The following table presents calculated values of the Young's modulus, elastic constant C13 and elastic constant C33 for 14 crystals of three elements. The calculations were performed in VASP with PBEsol.

```
crystal   structure  Young's modulus (GPa)  C13 (GPa)  C33 (GPa)
LiSe3I         P6_3                      8         -1      23.22
Sc2CdSe4        I-4                     21         20      29.63
Cs2HgF4      I4/mmm                     29         26      63.37
CuInS2         R-3m                     36         53     222.49
MgCd4Se5      I-4m2                     42         46      61.45
Sr2AsBr        R-3m                     47         19      41.48
Al2InBi3       P3m1                     48         24      72.97
BaAg2Se2     I4/mmm                     59         41      90.11
MgHgS2       P4/mmm                     83         61     121.49
Nb2PbO6       P-31m                    113         58      98.23
CdGeN2          R3m                    122         92     296.92
VAlC2           R3m                    170        107     279.08
NaSbO3       P4/mbm                    251         66     396.11
MgTi3B8      P6/mmm                    528         80     436.51
```

A tendency can be observed for the elastic constant C13 to be higher in crystals whose elastic constant C33 is higher, though not without exceptions. Compared with MgCd4Se5, Al2InBi3 has the higher elastic constant C33 (72.97 GPa against 61.45 GPa) and nevertheless the lower elastic constant C13 (24 GPa against 46 GPa), contrary to the tendency. Another case of this kind concerns NaSbO3 and VAlC2. Of the two, NaSbO3 has the higher elastic constant C33, 396.11 GPa as opposed to 279.08 GPa, whereas its elastic constant C13 is lower: 66 GPa against 107 GPa for VAlC2. Among these crystals, the elastic constant C13 is highest for VAlC2 (107 GPa) and lowest for LiSe3I (-1 GPa). A mean elastic constant C13 of 26 GPa is found for the 4 crystals that contain selenium, compared with 59 GPa for the rest of the table.